## Debye temperature and shear modulus of crystals that contain sulfur, calculated values

The following table holds 14 crystals that contain sulfur together with their Debye temperature and shear modulus, all calculated by me with MACE-MPA-0 in MACE 0.3.16.

```
crystal	elastic Debye temperature (K)	shear modulus (GPa)
B2CS (I-42d)	1017	123.2
HfSO (P2_13)	363	60.1
Ti2NiS4 (C2/m)	460	51.1
Mg4ZnS5 (C2/m)	490	45.5
SrHfS3 (cubic perovskite)	316	37.5
Cd3PbS4 (Pm-3m)	254	29.0
VCuS2 (P-3m1)	310	26.1
GeSnSeS (P4/mmm)	256	25.7
Pb2SeS (P4/mmm)	188	22.9
ZnHgS2 (P3m1)	220	20.9
Mg3CdTe3S (Pmm2)	202	14.3
MgCdHg2Te3S (Pm)	158	13.7
RbK3SeS4 (R3m)	176	6.6
ZrP2S6 (Fdd2)	134	3.4
```

Crystals with a higher Debye temperature mostly have a higher shear modulus as well. One counterexample is Mg4ZnS5 compared with HfSO. Its Debye temperature is higher (490 K versus 363 K), while its shear modulus is lower (45.5 GPa versus 60.1 GPa). The shear modulus is highest for B2CS, with 123.2 GPa, and lowest for ZrP2S6, with 3.4 GPa.